The following table gives the gap between filled and empty levels, defect formation energy, outward shift of the neighbours and maximum shift of a host atom of 8 point defects in crystals that contain magnesium. The values are results of PBEsol calculations carried out in VASP.

| crystal | crystal structure | defect | gap between filled and empty levels (eV) | defect formation energy (eV) | mean outward shift of neighbours (Å) | max. shift of a host atom (Å) |
|---|---|---|---|---|---|---|
| MgZn2Cd2S5 | R3m | Cd-on-Zn antisite (site 1 of 2), cell of 30 atoms | 1.54 | 0.27 | 0.153 | 0.17 |
| MgGeO3 | C2/m | Ge-on-Mg antisite, cell of 30 atoms | 1.03 | 4.42 | 0.050 | 0.18 |
| Mg4ZnCdO6 | P2/m | O vacancy (site 3 of 4), cell of 23 atoms | 0.35 | 6.66 | 0.026 | 0.03 |
| Mg3Zn2O5 | R-3m | Zn-on-Mg antisite (site 1 of 2), cell of 40 atoms | 2.36 | 2.89 | 0.025 | 0.03 |
| Mg2TiGeO6 | R3 | Ti-on-Mg antisite (site 1 of 2), cell of 40 atoms | 0.00 | 0.94 | −0.044 | 0.09 |
| MgMn3Te4 | P-4m2 | Mn-on-Mg antisite, cell of 32 atoms | 1.10 | 1.74 | −0.092 | 0.09 |
| MgZnO2 | P3m1 | O vacancy (next to 1 Mg and 3 Zn), cell of 31 atoms | 1.58 | 4.45 | −0.099 | 0.15 |
| MgZn2Te3 | P3m1 | Zn vacancy (site 1 of 2), cell of 23 atoms | 0.00 | 2.38 | −0.138 | 0.35 |

Of the crystals in the table, the O vacancy in Mg4ZnCdO6 has the highest defect formation energy, at 6.66 eV, and the Cd-on-Zn antisite in MgZn2Cd2S5 the lowest, at 0.27 eV. Between defect formation energy and maximum shift of a host atom the table reveals no consistent trend. For the 5 crystals that contain oxygen, the mean defect formation energy comes to 3.87 eV. The remaining crystals average 1.46 eV.